Films with (100) faces: work function and surface energy

We compute the work function and surface energy of 12 films with (100) faces with r2SCAN, using VASP, and collect the results in the table.

| crystal | crystal structure | film | work function (eV) | surface energy (J/m²) |
|---|---|---|---|---|
| IrRuO4(100) | P-42_1m | 6.7 Å | 5.9 | 2.128 |
| NbAs2(100) | C2/m | 16.3 Å | 4.9 | 1.562 |
| NbWO4(100) | Cmmm | 14.0 Å | 4.9 | 1.516 |
| SrZnAu5(100) | I-4m2 | 7.1 Å | 4.5 | 0.857 |
| CrAl(100) | P4/nmm | 11.9 Å | 4.3 | 2.672 |
| Ag2Mo3(100) | C2/m | 20.4 Å | 4.0 | 2.634 |
| Nb2Mo3(100) | C2/m | 13.0 Å | 4.0 | 3.083 |
| SrPtGe3(100) | I4mm | 6.7 Å | 3.9 | 0.811 |
| ThRhSi3(100) | I4mm | 8.5 Å | 3.9 | 1.295 |
| Ta8W(100) | I4/mmm | 9.8 Å | 3.8 | 2.692 |
| NbP2(100) | C2/m | 15.4 Å | 3.7 | 2.302 |
| TiNbO4(100) | I-4m2 | 5.9 Å | 3.4 | 0.900 |

The table places IrRuO4(100) at the top in work function, with 5.9 eV, and TiNbO4(100) at the bottom, with 3.4 eV. In this table, the surface energy and the work function show no clear relation. For the 3 crystals that contain oxygen, the mean work function is 4.7 eV, while the remaining crystals average 4.1 eV.